The table lists the work function and density of states near the Fermi level of 12 films with (110) faces that contain tellurium, all calculated with PBEsol in GPAW 26.7.0.

```
crystal         crystal structure                     film  work function (eV)  DOS within 0.2 eV of the Fermi level (states/eV per atom)
In5TlTe3(110)                   –  12 Å, Tl at the surface               4.091                                                      0.360
In2HgTe3(110)                   –  13 Å, Hg at the surface               4.559                                                      0.303
GaIn2Te3(110)                   –  13 Å, Ga at the surface               4.532                                                      0.461
ReTe2(110)                   Pa-3                    6.9 Å               4.536                                                      1.062
In2Te(110)                      –  12 Å, In at the surface               4.162                                                      0.357
WSnTe2S2(110)                Imm2                   16.1 Å               4.915                                                      0.274
TaTe3Se(110)                    –   9 Å, Se at the surface               4.237                                                      0.434
Mn3Sn2Te5(110)                  –  10 Å, Sn at the surface               3.930                                                      0.597
Cu2TeSe(110)                    –   8 Å, Te at the surface               5.045                                                      1.048
PtReTe2S2(110)               Imm2                   10.2 Å               5.042                                                      0.380
ReMoTe2S2(110)               Imm2                    5.0 Å               4.772                                                      0.472
GaSnTe2(110)               P4/mmm                   12.2 Å               4.510                                                      0.441
```

Of the crystals in the table, ReTe2(110) has the highest density of states near the Fermi level, at 1.062 states/eV per atom, and WSnTe2S2(110) the lowest, at 0.274 states/eV per atom. Whether the density of states near the Fermi level is high or low tells little about the work function of these crystals.